## Exercise: minimum direct gap, surface energy and ionisation energy of films with (010) faces

Below are 16 films with (010) faces. Their minimum direct gap, surface energy and ionisation energy were computed at the PBEsol level with Quantum ESPRESSO 7.5.

```
crystal             crystal structure    film  minimum direct gap (eV)  surface energy (J/m²)  ionisation energy (eV)
YSc2InN4(010)                    C2/m   8.2 Å                     0.77                   2.36                    3.55
GeSnSb2Te3Se2(010)                 Cm   5.9 Å                     0.79                   0.16                    4.48
AlIn2P3(010)                       Cc   6.1 Å                     0.81                   0.87                    5.41
Ga3InSbAs3(010)                    Cm   8.3 Å                     1.04                   0.54                    4.89
BaSeS(010)                         Cc   7.2 Å                     1.12                   0.60                    3.74
Al2GaInP4(010)                     Cm   9.8 Å                     1.26                   0.87                    5.50
Ga3AsP2(010)                       Cm  11.7 Å                     1.51                   0.77                    5.16
Al2GaAsP2(010)                   Imm2   7.8 Å                     1.57                   0.88                    5.44
AlGa2N3(010)                     Imm2   4.7 Å                     1.78                   2.05                    5.42
Zn5TeSe3S(010)                   Imm2   4.0 Å                     1.95                   0.33                    5.31
Zn2SiO4(010)                     Pbam   9.4 Å                     2.06                   0.98                    5.70
GaHO2(010)                       Pnma   7.4 Å                     2.58                   1.37                    6.71
Li2AlGaO4(010)                   C2/m   7.1 Å                     2.69                   1.89                    5.84
HfSnO4(010)                    P2_1/m   3.5 Å                     2.87                   1.03                    7.78
CsPbI3(010)                      Pnma   4.8 Å                     3.14                   0.13                    6.02
Cs2BrClO6(010)                     Cm   9.6 Å                     4.25                   0.15                    6.48
```

There is a general trend between the minimum direct gap and the ionisation energy. It is not strict, but a larger minimum direct gap mostly means a higher ionisation energy. An exception to the trend: Zn5TeSe3S(010) has a larger minimum direct gap than Al2GaInP4(010) (1.95 eV against 1.26 eV), but a lower ionisation energy (5.31 eV against 5.50 eV). For Cs2BrClO6(010) the minimum direct gap is 4.25 eV, the largest value in the table. For YSc2InN4(010) it is 0.77 eV, the smallest value.